# The band gap, electron affinity and ionisation energy of films with (11-20) faces

The following table gives calculated values for 12 films with (11-20) faces: the band gap, electron affinity and ionisation energy, obtained with AM05 in SIESTA 5.4.2. The geometry of each crystal was taken from a previous relaxation with PBEsol.

| crystal | crystal structure | film | band gap (eV) | electron affinity (eV) | ionisation energy (eV) |
|---|---|---|---|---|---|
| CdAs2O6(11-20) | P-31m | 7.3 Å | 1.520 | 5.9 | 7.4 |
| InAgGe2O6(11-20) | R-3 | 7.8 Å | 1.035 | 5.2 | 6.3 |
| Zn5Te2Se2S(11-20) | R3m | 8.1 Å | 2.201 | 3.2 | 5.4 |
| YInTeSe(11-20) | R3m | 8.4 Å | 0.862 | 3.0 | 3.9 |
| K5Br2Cl3(11-20) | R-3m | 4.5 Å | 5.041 | 0.5 | 5.6 |
| Al2O3(11-20) | R3m | 6.0 Å | 4.046 | 2.7 | 6.8 |
| InGaZnO4(11-20) | R3m | 5.0 Å | 1.228 | 4.4 | 5.7 |
| LuYO3(11-20) | P6_3/mmc | 3.6 Å | 3.431 | 1.5 | 4.9 |
| ZnHgS2(11-20) | P3m1 | 5.9 Å | 2.172 | 3.8 | 5.9 |
| Li2TaNbO6(11-20) | R-3 | 10.3 Å | 3.062 | 3.8 | 6.9 |
| Ge2SnSe3(11-20) | P3m1 | 6.0 Å | 0.524 | 4.0 | 4.5 |
| Ga3AlN4(11-20) | P3m1 | 7.9 Å | 2.036 | 3.6 | 5.6 |

On the whole, the electron affinity and the band gap move in opposite directions: where the electron affinity is larger, the band gap is mostly smaller. An exception can be seen in ZnHgS2(11-20) and YInTeSe(11-20). With an electron affinity of 3.8 eV against 3.0 eV, ZnHgS2(11-20) has the larger electron affinity, and still its band gap is larger: 2.172 eV against 0.862 eV for YInTeSe(11-20). The largest electron affinity belongs to CdAs2O6(11-20), at 5.9 eV. The smallest electron affinity belongs to K5Br2Cl3(11-20), at 0.5 eV.